### Crystals that contain antimony: volume per atom and density

Below are 7 crystals that contain antimony. We calculated their volume per atom and density with PBE, using the unnamed plane-wave code.

| crystal | volume per atom (Å³) | density (g/cm³) |
|---|---|---|
| Ge2Sb (antifluorite) | 26.7 | 5.5 |
| HgSb (rock salt) | 27.5 | 9.7 |
| Sb2Te4O (R-3m) | 27.3 | 6.7 |
| Be2SbCl (Cmmm) | 20.3 | 3.6 |
| Tl3MoSb2 (R-3m) | 31.3 | 8.4 |
| Sb3S (P6_3/mmc) | 25.2 | 6.6 |
| Al3B2Sb (P6/mmm) | 21.6 | 2.9 |

As a rule, a larger volume per atom comes with a higher density. There may be exceptions. Not all crystals follow it. Ge2Sb has a larger volume per atom than Sb3S, 26.7 Å³ versus 25.2 Å³. Its density, however, is lower: 5.5 g/cm³ versus 6.6 g/cm³. To get the density, divide the mean atomic mass by the volume per atom. Use u and Å³, then multiply by 1.6605. The result is in g/cm³. The volume per atom is largest for Tl3MoSb2 (31.3 Å³) and smallest for Be2SbCl (20.3 Å³). The volume per atom of HgSb is 27.5 Å³. That of Sb2Te4O is 27.3 Å³, almost the same. Still, their density values differ clearly: 9.7 g/cm³ and 6.7 g/cm³.